The densities given here for 19 crystals that contain silicon were obtained by calculation, with PET-OMAD-S as the method and UPET as the code. No calculation is needed for the mean atomic mass, since it follows from the formula alone.

| crystal | density (g/cm³) | mean atomic mass (u) |
|---|---|---|
| Si3As4 (P-43m) | 4.311 | 54.8 |
| Si7C (R3) | 2.799 | 26.1 |
| Ta5Si3 (P6_3/mcm) | 13.040 | 123.6 |
| SnSiO4 (I-4) | 3.277 | 35.1 |
| HfSi2N4 (Pm) | 5.633 | 41.5 |
| TaMoSi3Ge (Amm2) | 8.443 | 72.3 |
| CaZrSi2Ge2 (Imm2) | 4.720 | 55.5 |
| Zr3Hf3SiC2N3 (Cm) | 9.536 | 75.3 |
| TaMoSi2Ge2 (Amm2) | 9.063 | 79.7 |
| Li4Al4SiGe3 (P-43m) | 3.024 | 31.8 |
| WSiGe (Cmcm) | 11.133 | 94.9 |
| Si2GeC (Ama2) | 3.816 | 35.2 |
| SiGeC (Ima2) | 4.610 | 37.6 |
| Mg4SiSn3N8 (R3m) | 4.663 | 37.1 |
| TiSiGeC (P3m1) | 4.224 | 40.1 |
| Si2Ge2PbC (P3m1) | 6.404 | 70.1 |
| WSiAs (P4/nmm) | 10.493 | 95.6 |
| HfSiSe (P4/nmm) | 8.977 | 95.2 |
| TiNiSi2 (P4/mmm) | 5.473 | 40.7 |

Of the crystals in the table, Ta5Si3 has the highest density, at 13.040 g/cm³, and Si7C the lowest density, at 2.799 g/cm³. Comparing the columns shows that a higher mean atomic mass mostly accompanies a higher density, even if the pattern has exceptions. The tendency does not hold for HfSi2N4 and CaZrSi2Ge2. Here the crystal with the higher density is HfSi2N4 (5.633 g/cm³ against 4.720 g/cm³), but the mean atomic mass of HfSi2N4 (41.5 u) is lower than that of CaZrSi2Ge2 (55.5 u). With a volume per atom of 19.5 Å³ against 12.2 Å³, the atoms of CaZrSi2Ge2 take up more room than those of HfSi2N4. As density is the mean atomic mass divided by this volume, it is this difference that makes CaZrSi2Ge2 the less dense crystal despite its heavier atoms. The comparison of Zr3Hf3SiC2N3 with HfSiSe gives another exception. Although the density of Zr3Hf3SiC2N3 is higher at 9.536 g/cm³, against 8.977 g/cm³ for HfSiSe, its mean atomic mass of 75.3 u is lower than the 95.2 u found for HfSiSe. The atoms of HfSiSe are heavier than those of Zr3Hf3SiC2N3, yet HfSiSe is less dense. The reason lies in the volume, since each atom occupies 17.6 Å³ in HfSiSe and only 13.1 Å³ in Zr3Hf3SiC2N3, and density follows from mass divided by volume per atom. For the 3 entries that contain tantalum, the density averages 10.182 g/cm³, compared with 5.818 g/cm³ for all other entries.